Each row is one of 9 crystals that contain antimony. The columns give the elastic constant C11, estimated Vickers hardness and volume per atom. These are calculated values, obtained with PBE in the unnamed plane-wave code.

\begin{tabular}{lrrrr}
\hline
crystal & structure & C11 (GPa) & estimated Vickers hardness (GPa) & volume per atom (Å³) \\
\hline
InSb & wurtzite & 63.9 & 2.8 & 36.528 \\
AlSb & zinc blende & 76.5 & 4.4 & 30.152 \\
InAlSb2 & P-4m2 & 78.9 & 3.6 & 33.106 \\
InBSb2 & P-4m2 & 82.5 & 3.9 & 26.467 \\
AlGa3Sb4 & P-4m2 & 86.4 & 4.2 & 30.011 \\
Ga4SbAs2P & P-42m & 94.8 & 5.7 & 24.464 \\
AlInSbP & R3m & 97.5 & 4.4 & 28.173 \\
Al4SbAs2P & P-42m & 99.9 & 5.7 & 24.338 \\
Al2SbAs & P3m1 & 102.6 & 4.9 & 26.723 \\
\hline
\end{tabular}

In most cases, the volume per atom is smaller where the estimated Vickers hardness is higher. This is a tendency, not a rule. The trend does not hold for AlSb and InBSb2. Estimated Vickers hardness: 4.4 GPa for AlSb, 3.9 GPa for InBSb2. Volume per atom: 30.152 Å³ for AlSb, 26.467 Å³ for InBSb2. So AlSb has the higher estimated Vickers hardness, but its volume per atom is larger. The 3 crystals that contain arsenic have a mean estimated Vickers hardness of 5.4 GPa. The others have a mean of 3.9 GPa.